## Values of elastic constant C44 and Poisson's ratio for crystals of three elements

Below are 10 crystals of three elements with their elastic constant C44 and Poisson's ratio. All values were calculated with PBE+D3(BJ) using CP2K.

```
crystal          structure  C44 (GPa)  Poisson's ratio
CdGeCl6                 R3       5.12             0.29
BaAlSi               P-6m2      39.57             0.19
AlInAs2              P-4m2      42.57             0.28
Al4AsP3                R3m      41.01             0.26
KBiO2                 R-3m      35.73             0.26
Mg4ZnSe5              I4/m      46.10             0.21
BaHgO2                R-3m       4.31             0.39
Li3SI                   R3       9.14             0.30
CsRbI2              P4/mmm       6.52             0.24
CsPbBr3   cubic perovskite       4.68             0.31
```

In most cases, the crystals with a higher Poisson's ratio show a lower elastic constant C44. Compare AlInAs2 with CsRbI2. Although the Poisson's ratio of AlInAs2 is higher (0.28 against 0.24), its elastic constant C44 is higher, at 42.57 GPa against 6.52 GPa. The 3 crystals that contain aluminium have a mean elastic constant C44 of 41.05 GPa, the others one of 15.94 GPa.